# Crystals that contain yttrium: band gaps

This table holds calculated values of band gaps for 11 crystals that contain yttrium. The calculations used PBEsol and were run in VASP 6.6.1. Before these calculations, all structures were relaxed with a different method, PBE. The mean atomic mass listed here is derived from the formula rather than calculated.

```
crystal       structure  band gap (eV)  mean atomic mass (u)
LaYNb2O8             C2          3.706                    45
YAl2InN4           P3m1          1.360                    39
YAl2InN4          P-42m          1.225                    39
Y2Sc3AlIn2N8       Pmm2          0.843                    43
Y2ScIn3N6            Pm          0.762                    54
YSc2AlN4            R3m          0.150                    33
YCd4SbS3O          Pmmm          0.000                    77
YPt2Si2          P4/nmm          0.000                   107
RbYMo2O6         P4/mmm          0.000                    46
Y2ClF               R3m          0.000                    58
YSc                R-3m          0.000                    67
```

The table shows a tendency for the band gap to drop as the mean atomic mass rises. LaYNb2O8 and YSc2AlN4 go against this tendency. LaYNb2O8 has the higher mean atomic mass (45 u against 33 u), yet its band gap, 3.706 eV, is larger than that of YSc2AlN4, 0.150 eV.

Calculations with PBEsol usually underestimate band gaps relative to measurement.